The table below lists the band gap and electron affinity of 6 films with (010) faces that contain nitrogen, all of which were calculated with SCAN in VASP 6.6.1. All calculations start from crystal structures that had been relaxed beforehand with PBEsol.

```
crystal       crystal structure    film  band gap (eV)  electron affinity (eV)
GaIn3N4(010)                 Cm   5.2 Å          0.679                    4.80
GaInN2(010)                  Cm   6.7 Å          1.122                    4.59
GeSnN2(010)                Ima2   7.7 Å          1.452                    3.41
YIn2N3(010)                Immm   9.6 Å          0.745                    3.39
Sc3AlN4(010)             P2_1/m   4.6 Å          1.481                    2.17
SrSiN2(010)              P2_1/c  10.9 Å          2.488                    1.26
```

The band gap of SrSiN2(010), 2.488 eV, is the largest in the set, whereas that of GaIn3N4(010), 0.679 eV, is the smallest. The band gap and the electron affinity broadly move in opposite directions, so that crystals whose band gap is larger usually have a smaller electron affinity. Not all crystals follow the trend, as GaInN2(010) and YIn2N3(010) show. The band gap is larger for GaInN2(010) (1.122 eV versus 0.745 eV), but the electron affinity of GaInN2(010), 4.59 eV, is larger than that of YIn2N3(010), 3.39 eV. The 3 crystals that contain indium have a mean band gap of 0.849 eV, while the remaining crystals average 1.807 eV.